We report the Debye temperature and density of 13 crystals that contain molybdenum, calculated at the SevenNet-0 level with SevenNet 0.13.0.

| crystal | structure | elastic Debye temperature (K) | density (g/cm³) |
|---|---|---|---|
| HfMo3N4 | P-3m1 | 520.3 | 10.25 |
| NbNi6Mo | P-6m2 | 360.7 | 9.29 |
| Mo4BP2C | P-3m1 | 406.9 | 7.56 |
| CrMoN2 | R-3m | 422.1 | 7.81 |
| NbMo2 | I4/mmm | 252.2 | 9.42 |
| TaV2MoO8 | Cmmm | 431.8 | 6.19 |
| NbGa10Mo | R-3 | 162.5 | 7.43 |
| TiNi2MoSi2 | Pmc2_1 | 390.2 | 6.76 |
| Ta2NbMoO8 | P-1 | 415.3 | 7.58 |
| Nb5MoN6 | Cmmm | 498.4 | 8.12 |
| Ca2FeMoSi2 | P-4m2 | 318.8 | 3.87 |
| HfTa2NbMo4 | P4/mmm | 203.4 | 12.21 |
| Nb2Mo3 | I4/mmm | 259.7 | 9.34 |

The Debye temperature ranges from 162.5 K for NbGa10Mo to 520.3 K for HfMo3N4. Here the Debye temperature and the density appear largely unrelated. On average, the Debye temperature is 480.3 K for the 3 crystals that contain nitrogen and 320.1 K for the others.